The following table contains calculated values of volume per atom and band gap for 10 crystals that contain phosphorus. The calculations were carried out in SIESTA 5.4.2 with AM05. It should be kept in mind that the mean atomic mass follows from the formula and is not a result of the calculations.

```
crystal,structure,volume per atom (Å³),band gap (eV),mean atomic mass (u)
RbPH2O4,P2_1/m,13.34,5.31,22.8
Al2PN,P3m1,15.08,0.00,24.7
Al3BP4,P-43m,18.22,1.03,27.0
VCrP8,C2,14.94,0.00,35.1
ScP2S4I,P4/mmm,24.14,0.00,45.3
GaBSbP,P3m1,19.33,0.71,58.3
K4HgP2,R-3m,35.14,1.13,59.8
GaInP2,P-4m2,23.07,1.00,61.6
CaPd2P2,Fmmm,16.35,0.00,63.0
Pb3As4P2I4,P3m1,39.13,0.00,114.7
```

A larger volume per atom mostly goes with a higher mean atomic mass in this table, but not in every case. Not all crystals follow the trend, as ScP2S4I and CaPd2P2 show. The volume per atom is larger for ScP2S4I (24.14 Å³ versus 16.35 Å³), but the mean atomic mass of ScP2S4I, 45.3 u, is lower than that of CaPd2P2, 63.0 u. The largest volume per atom in the table is found for Pb3As4P2I4 (39.13 Å³), and the smallest volume per atom for RbPH2O4 (13.34 Å³).